The values of maximum atomic spin moment and maximum shift of a host atom in the table come from PBEsol calculations in VASP on 15 point defects in crystals that contain indium.

```
crystal     crystal structure                                      defect  max. spin moment of an atom (μB)  max. shift of a host atom (Å)
MnIn2FeO6               P-6m2                In vacancy, cell of 29 atoms                               3.3                          0.362
AlInCu2O4                R-3m                Al vacancy, cell of 31 atoms                               0.2                          0.226
AlGaIn2N4                 I-4                Al vacancy, cell of 31 atoms                               0.4                          0.255
YAl2InN4                P-42m                 Y vacancy, cell of 31 atoms                               0.4                          0.146
In5As3P2                  R3m  In vacancy (site 5 of 5), cell of 29 atoms                               0.1                          0.317
Al2GaInN4                  Pm                In vacancy, cell of 31 atoms                               0.4                          0.156
Ga5InN6                    R3  Ga vacancy (site 2 of 3), cell of 23 atoms                               0.5                          0.203
InCo3SnS2                R-3m         Co-on-In antisite, cell of 28 atoms                               2.3                          0.045
YSc2InN4                 Pmmm            N interstitial, cell of 33 atoms                               0.3                          0.641
In5As2P3                  R3m  In vacancy (site 3 of 5), cell of 29 atoms                               0.1                          0.511
MgIn4CdO8               F-43m         Mg-on-In antisite, cell of 28 atoms                               0.1                          0.071
Al2Ga3InN6                 Pm  Ga vacancy (site 1 of 3), cell of 23 atoms                               0.5                          0.243
GaInO3                     Cm  In vacancy (4-fold site), cell of 29 atoms                               0.6                          0.297
Al4GaInN6                  Cm  Al vacancy (site 2 of 4), cell of 35 atoms                               0.4                          0.297
AlInO3                     Cm  In vacancy (4-fold site), cell of 29 atoms                               0.6                          0.344
```

In this table, the maximum atomic spin moment and the maximum shift of a host atom show no clear relation. The N interstitial in YSc2InN4 shows the largest maximum shift of a host atom in the table (0.641 Å), while the Co-on-In antisite in InCo3SnS2 shows the smallest (0.045 Å).